## Maximum atomic spin moment and maximum gap near the Fermi level of point defects in crystals that contain oxygen

Below you will find 6 point defects in crystals that contain oxygen, each with its maximum atomic spin moment and maximum gap near the Fermi level as calculated in SIESTA with BLYP. Before these calculations, the structures were relaxed with r2SCAN, which is a different method from the one used for the values here.

```json
[
  {"crystal": "BaSrHf2O6", "crystal structure": "Cmmm", "defect": "O interstitial, cell of 31 atoms", "max. spin moment of an atom (μB)": 1.091, "max. gap near the Fermi level (eV)": 2.45},
  {"crystal": "HfSn3O8", "crystal structure": "C222", "defect": "12.5% N", "max. spin moment of an atom (μB)": 0.905, "max. gap near the Fermi level (eV)": 1.04},
  {"crystal": "MgZn7O8", "crystal structure": "Cm", "defect": "Zn vacancy (site 1 of 5), cell of 31 atoms", "max. spin moment of an atom (μB)": 0.400, "max. gap near the Fermi level (eV)": 1.41},
  {"crystal": "CdSiSnO5", "crystal structure": "C2/c", "defect": "In-doped, cell of 32 atoms", "max. spin moment of an atom (μB)": 0.237, "max. gap near the Fermi level (eV)": 1.63},
  {"crystal": "Ba2ZrO4", "crystal structure": "I4/mmm", "defect": "Cs-doped, cell of 35 atoms", "max. spin moment of an atom (μB)": 0.151, "max. gap near the Fermi level (eV)": 3.14},
  {"crystal": "ZrHfGe2O8", "crystal structure": "I-4", "defect": "25% Ga", "max. spin moment of an atom (μB)": 0.124, "max. gap near the Fermi level (eV)": 3.94}
]
```

On the whole, the maximum atomic spin moment goes down as the maximum gap near the Fermi level goes up: where the maximum gap near the Fermi level is larger, the maximum atomic spin moment is mostly smaller. The tendency does not hold for the O interstitial in BaSrHf2O6 and the Zn vacancy in MgZn7O8. Although the O interstitial in BaSrHf2O6 has a larger maximum gap near the Fermi level (2.45 eV against 1.41 eV), its maximum atomic spin moment (1.091 μB) is larger than that of the Zn vacancy in MgZn7O8 (0.400 μB). The 3 crystals that contain hafnium have a mean maximum atomic spin moment of 0.707 μB, the others one of 0.263 μB.